**Poisson's ratio, Debye temperature and lattice parameter a in a set of crystals of space group P31m that contain nitrogen**

The table covers 13 crystals of space group P31m that contain nitrogen. Its columns give the Poisson's ratio, Debye temperature and lattice parameter a, computed with PBEsol in the unnamed code.

| crystal | Poisson's ratio | elastic Debye temperature (K) | a (Å) |
|---|---|---|---|
| Ga6As5N | 0.26 | 351.1 | 6.6652 |
| Ga6P5N | 0.25 | 448.8 | 6.4436 |
| ScIn5N6 | 0.34 | 378.7 | 6.1103 |
| GaIn5N6 | 0.32 | 402.3 | 6.0226 |
| In5BN6 | 0.31 | 443.4 | 5.8405 |
| AlGa2In3N6 | 0.30 | 479.9 | 5.7811 |
| Al2GaIn3N6 | 0.30 | 501.8 | 5.7543 |
| Ga6AsN5 | 0.26 | 533.8 | 5.7421 |
| Ga6PN5 | 0.26 | 567.4 | 5.7007 |
| AlGa3In2N6 | 0.28 | 535.4 | 5.6921 |
| Al6PN5 | 0.26 | 809.9 | 5.6049 |
| AlGa5N6 | 0.26 | 647.6 | 5.4903 |
| B6PN5 | 0.14 | 1627.7 | 4.6136 |

Compare the lattice parameter a with the Debye temperature. In most cases the crystal whose lattice parameter a is larger has the lower Debye temperature. Compare Ga6P5N and GaIn5N6. Ga6P5N has the larger lattice parameter a, 6.4436 Å against 6.0226 Å. But its Debye temperature, 448.8 K, is higher than the 402.3 K of GaIn5N6. Split the table in two. The 4 crystals that contain phosphorus have a mean Debye temperature of 863.5 K. The others have a mean of 474.9 K.